This table lists the volume per atom and band gap of 16 crystals of space group Pnma. We calculate all values with r2SCAN in VASP.

| crystal | volume per atom (Å³) | band gap (eV) |
|---|---|---|
| LiO | 8.025 | 2.56 |
| CaRuO3 | 11.403 | 0.00 |
| NaZnF3 | 11.540 | 4.61 |
| GaSnBO4 | 12.129 | 3.39 |
| CdSnO3 | 12.212 | 1.56 |
| Cu2Ge | 13.035 | 0.00 |
| W3C | 13.051 | 0.00 |
| CoAs | 13.090 | 0.00 |
| ZrPtSi | 16.359 | 0.00 |
| PtGe | 16.430 | 0.00 |
| InPd2 | 16.598 | 0.00 |
| PdSn | 19.519 | 0.00 |
| Cs2O | 31.004 | 2.16 |
| Sr2Si | 33.422 | 0.62 |
| Cs2ZnBr4 | 38.589 | 4.53 |
| CsBaI3 | 50.794 | 4.18 |

CsBaI3 has the largest volume per atom in the table, at 50.794 Å³, and LiO has the smallest, at 8.025 Å³. Across these crystals, the band gap and the volume per atom do not relate in any obvious pattern. Nearly equal band gaps (4.61 eV for NaZnF3, 4.53 eV for Cs2ZnBr4) go with clearly different volumes per atom (11.540 Å³ and 38.589 Å³). Averaged over the 3 crystals that contain caesium, the volume per atom comes to 40.129 Å³. The other crystals give a mean of 15.139 Å³.